# Exercise: electron affinity, band gap and ionisation energy of films that contain magnesium

Below are 9 films that contain magnesium. Their electron affinity, band gap and ionisation energy were computed at the HSE06@PBE level with GPAW 26.7.0. The crystal structures were relaxed beforehand with PBE.

```json
[
  {"crystal": "MgS(10-10)", "crystal structure": "P6_3mc", "film": "7.0 Å", "electron affinity (eV)": 3.59, "band gap (eV)": 3.8, "ionisation energy (eV)": 7.4},
  {"crystal": "MgZnO2(11-20)", "crystal structure": "P3m1", "film": "8.2 Å", "electron affinity (eV)": 3.44, "band gap (eV)": 3.8, "ionisation energy (eV)": 7.2},
  {"crystal": "MgO(100)", "crystal structure": "P4_2/mnm", "film": "13.9 Å", "electron affinity (eV)": 2.32, "band gap (eV)": 4.5, "ionisation energy (eV)": 6.8},
  {"crystal": "MgSiN2(110)", "crystal structure": "I-42d", "film": "9.8 Å", "electron affinity (eV)": 2.39, "band gap (eV)": 3.9, "ionisation energy (eV)": 6.2},
  {"crystal": "Mg2ZnCdO4(110)", "crystal structure": "P4mm", "film": "6.6 Å", "electron affinity (eV)": 3.60, "band gap (eV)": 2.5, "ionisation energy (eV)": 6.1},
  {"crystal": "MgZnCdTe3(11-20)", "crystal structure": "P3m1", "film": "4.5 Å", "electron affinity (eV)": 3.02, "band gap (eV)": 3.0, "ionisation energy (eV)": 6.1},
  {"crystal": "MgSnAs2(110)", "crystal structure": "I-42d", "film": "4.3 Å", "electron affinity (eV)": 3.95, "band gap (eV)": 1.9, "ionisation energy (eV)": 5.8},
  {"crystal": "MgGeN2(11-20)", "crystal structure": "P3m1", "film": "9.7 Å", "electron affinity (eV)": 3.91, "band gap (eV)": 1.9, "ionisation energy (eV)": 5.8},
  {"crystal": "Mg2SiSnN4(100)", "crystal structure": "I-4", "film": "4.7 Å", "electron affinity (eV)": 3.51, "band gap (eV)": 1.7, "ionisation energy (eV)": 5.2}
]
```

Look at the column for the band gap. Its largest entry, 4.5 eV, is that of MgO(100). Its smallest entry, 1.7 eV, is that of Mg2SiSnN4(100). The band gap and the ionisation energy go roughly hand in hand here. A larger band gap generally comes with a higher ionisation energy.

MgO(100) and MgS(10-10) run against this tendency. Although MgO(100) has the larger band gap (4.5 eV, compared with 3.8 eV for MgS(10-10)), its ionisation energy of 6.8 eV is lower than the 7.4 eV of MgS(10-10). Of the crystals in the table, 3 contain oxygen. Their average band gap is 3.6 eV. For the remaining crystals the average is 2.7 eV.